We calculated the mean nearest-neighbour distance and surface energy of 11 films that contain gallium with PET-MAD-S 1.6 as implemented in UPET 0.3.1, and the values are collected in the table.

```
crystal             crystal structure    film  mean nearest-neighbour distance (Å)  surface energy (J/m²)
ScGa(110)                   CsCl type   9.5 Å                               2.8884                   1.18
GaBi(110)                 zinc blende  11.2 Å                               2.7423                   0.42
GaHg(001)                       P2_13  11.4 Å                               2.7189                  -0.03
Ga2InSb3(11-20)                  P3m1   4.4 Å                               2.6493                   0.43
GaSe(11-20)                 NiAs type   3.8 Å                               2.5534                   0.10
Al2Ga3SbAs4(11-20)                R3m   6.1 Å                               2.4624                   0.71
GaAlAs2(11-20)                   P3m1  16.0 Å                               2.4383                   0.69
AlGaIn2P4(010)                     Cm  10.0 Å                               2.3948                   0.80
GaIn2N3(100)                    I-4m2   6.9 Å                               2.0084                   1.55
InGaZnO4(11-20)                   R3m   8.2 Å                               1.9405                   1.26
GaAlN2(100)                    Pmn2_1   7.9 Å                               1.8514                   2.21
```

A tendency was seen for the mean nearest-neighbour distance to be smaller in crystals with a higher surface energy. Compared with GaSe(11-20), ScGa(110) had a higher surface energy (1.18 J/m² against 0.10 J/m²) but a larger mean nearest-neighbour distance (2.8884 Å against 2.5534 Å), contrary to the trend. The largest mean nearest-neighbour distance in the set belonged to ScGa(110), at 2.8884 Å, while GaAlN2(100) had the smallest mean nearest-neighbour distance, at 1.8514 Å.